**Table of minimum direct gap, effective hole mass and formation energy for crystals that contain chlorine**

I calculated the minimum direct gap, effective hole mass and formation energy for 15 crystals that contain chlorine with optB88-vdW, using CP2K, and list the results below. Unlike the other columns, the mean atomic mass is fixed by the formula.

| crystal | minimum direct gap (eV) | mean atomic mass (u) | hole mass (mₑ) | formation energy (eV/atom) |
|---|---|---|---|---|
| GaInAsCl (R3m) | 1.17 | 74 | 0.3 | -0.472 |
| AlInAsCl (R3m) | 1.51 | 63 | 0.8 | -0.575 |
| ScInAsCl (R3m) | 1.59 | 68 | 1.2 | -1.042 |
| CsKHCl (P4mm) | 3.31 | 52 | 1.3 | -1.132 |
| CdGe2Cl6 (P-3m1) | 2.72 | 52 | 2.3 | -1.137 |
| NbSbCl8 (Cmmm) | 1.11 | 50 | 1.1 | -1.165 |
| LiCuCl2 (P4/mmm) | 1.55 | 35 | 0.9 | -1.267 |
| KLiSn4Cl10 (I422) | 2.99 | 55 | 1.3 | -1.446 |
| KInBrCl (Amm2) | 2.18 | 67 | 0.4 | -1.567 |
| CsSnCl3 (cubic perovskite) | 1.00 | 72 | 0.1 | -1.671 |
| CaGeCl4 (P4/nmm) | 3.31 | 42 | 1.3 | -1.703 |
| Ti2BrN2Cl (Pmm2) | 0.65 | 40 | 0.3 | -1.792 |
| Ca2CdSnCl8 (P4mm) | 2.27 | 50 | 2.9 | -1.806 |
| Cs2NaSbCl6 (Fm-3m) | 3.18 | 62 | 2.1 | -1.821 |
| SrGeCl4 (P4/nmm) | 3.31 | 50 | 1.6 | -1.849 |

Of all entries, Ca2CdSnCl8 shows the largest effective hole mass (2.9 mₑ) and CsSnCl3 the smallest (0.1 mₑ). Where the effective hole mass is larger, the minimum direct gap tends to be larger too. The tendency does not hold for Ca2CdSnCl8 and CsKHCl. Although Ca2CdSnCl8 has the larger effective hole mass, 2.9 mₑ compared with 1.3 mₑ, its minimum direct gap of 2.27 eV is smaller than the 3.31 eV of CsKHCl. The 4 crystals that contain indium have a mean effective hole mass of 0.7 mₑ, against 1.4 mₑ for the others.